Effective electron mass and band gap of crystals that contain oxygen

The effective electron mass and band gap were calculated for 9 crystals that contain oxygen. The method is LDA. The program is GPAW 26.7.0. Relaxation of the structures was done earlier, with PBEsol. The mean atomic mass is not a calculated result. It follows from the formula.

```
crystal,structure,electron mass (mₑ),band gap (eV),mean atomic mass (u)
Ba2MgTeO6,Fm-3m,0.339,2.0,52.26
Mg2GeO4,I-42d,0.351,3.2,26.46
HfTi2SnO8,P2,1.208,3.1,43.41
NaTaO3,R-3,1.906,4.6,50.39
CaTa2SnO7,Imma,0.812,1.0,57.52
MgIr2O4,spinel,0.525,1.0,67.53
WO3,P2_1/c,0.396,1.1,57.96
HfSiGeSnO8,Pm,0.329,1.9,43.83
BaO2,I4/mmm,0.537,2.0,56.44
```

The band gap and the mean atomic mass tend to move in opposite directions. A larger band gap mostly goes with a lower mean atomic mass. NaTaO3 is an exception. Its band gap is larger than that of HfTi2SnO8 (4.6 eV against 3.1 eV). But its mean atomic mass is higher: 50.39 u against 43.41 u.